We ran PET-MAD-S 1.6 calculations in UPET 0.3.1 for 13 crystals of space group R-3m that contain nitrogen and report their elastic constant C44, Poisson's ratio and formation energy in the following table.

| crystal | C44 (GPa) | Poisson's ratio | formation energy (eV/atom) |
|---|---|---|---|
| TiSiN2 | 214.45 | 0.18 | -1.11 |
| Hf3Ti4N7 | 184.99 | 0.25 | -1.93 |
| ScTiN2 | 181.25 | 0.21 | -2.12 |
| ScHfN2 | 176.10 | 0.20 | -2.14 |
| ScZrN2 | 168.01 | 0.20 | -2.14 |
| Hf2Mo2CN3 | 153.90 | 0.26 | -0.94 |
| GaAlN2 | 147.09 | 0.22 | -0.83 |
| Y2Sc2Al3N7 | 139.51 | 0.23 | -1.66 |
| Zr2HfAl2N5 | 137.78 | 0.24 | -1.61 |
| Sc3GaN4 | 113.34 | 0.25 | -1.71 |
| Sc2Ga2InN5 | 103.02 | 0.28 | -0.93 |
| ZnCdC2N4 | 22.90 | 0.37 | -0.10 |
| MgZn3C4N8 | 19.44 | 0.35 | -0.33 |

As a rule, the Poisson's ratio tends to be lower where the elastic constant C44 is higher. Compare Hf3Ti4N7 and GaAlN2: Hf3Ti4N7 has a higher elastic constant C44, 184.99 GPa against 147.09 GPa, and still its Poisson's ratio of 0.25 is higher than the 0.22 of GaAlN2. The 3 crystals that contain carbon have a mean elastic constant C44 of 65.41 GPa, the others one of 156.55 GPa.